Calculations with PET-MAD-S 1.6 in UPET 0.3.1 gave the surface energy and mean nearest-neighbour distance of 6 films with (100) faces that contain nitrogen shown in the table.

| crystal | crystal structure | film | surface energy (J/m²) | mean nearest-neighbour distance (Å) |
|---|---|---|---|---|
| AlBN2(100) | Pmn2_1 | 7.1 Å | 1.006 | 1.600 |
| InAlN2(100) | Pmn2_1 | 6.6 Å | 1.659 | 1.891 |
| AlIn2N3(100) | Cmc2_1 | 10.3 Å | 1.627 | 1.962 |
| Ti2N(100) | I4_1/amd | 8.2 Å | 2.126 | 2.024 |
| Ti4MoN5(100) | C2/m | 12.9 Å | 2.841 | 2.036 |
| Y2Sc3N5(100) | C2/m | 14.3 Å | 3.158 | 2.152 |

The data show a general tendency for surface energy to increase as mean nearest-neighbour distance increases. AlIn2N3(100) and InAlN2(100) do not follow this tendency. The mean nearest-neighbour distance of AlIn2N3(100) is larger (1.962 Å vs. 1.891 Å), yet its surface energy is lower than that of InAlN2(100) (1.627 J/m² vs. 1.659 J/m²).